Calculated minimum direct gap and elastic constant C33 of crystals that contain antimony

We calculate the minimum direct gap and elastic constant C33 of 10 crystals that contain antimony with PBEsol, using VASP, and collect the results in the table below.

| crystal | minimum direct gap (eV) | C33 (GPa) |
|---|---|---|
| Ba2SbI (P3m1) | 1.4 | 37.99 |
| NaSbTeSe (R3m) | 1.2 | 46.09 |
| LuScNi2Sb2 (R3m) | 1.1 | 196.12 |
| Al4Sb3As (P-4m2) | 0.8 | 84.38 |
| NaLi2LaSb2 (P-3m1) | 0.8 | 69.70 |
| Al2GaSb3 (I-4m2) | 0.7 | 80.34 |
| InAlSb2 (P-4m2) | 0.5 | 69.24 |
| Ba2Ca2BiSbS (I4mm) | 0.4 | 79.36 |
| LiIn3Sb2Te2 (P-4m2) | 0.2 | 39.04 |
| AlIn2SbP2 (P3m1) | 0.2 | 115.90 |

The elastic constant C33 does not follow the minimum direct gap in any clear way across these crystals. The 3 crystals that contain indium have a mean minimum direct gap of 0.3 eV, and the others have one of 0.9 eV.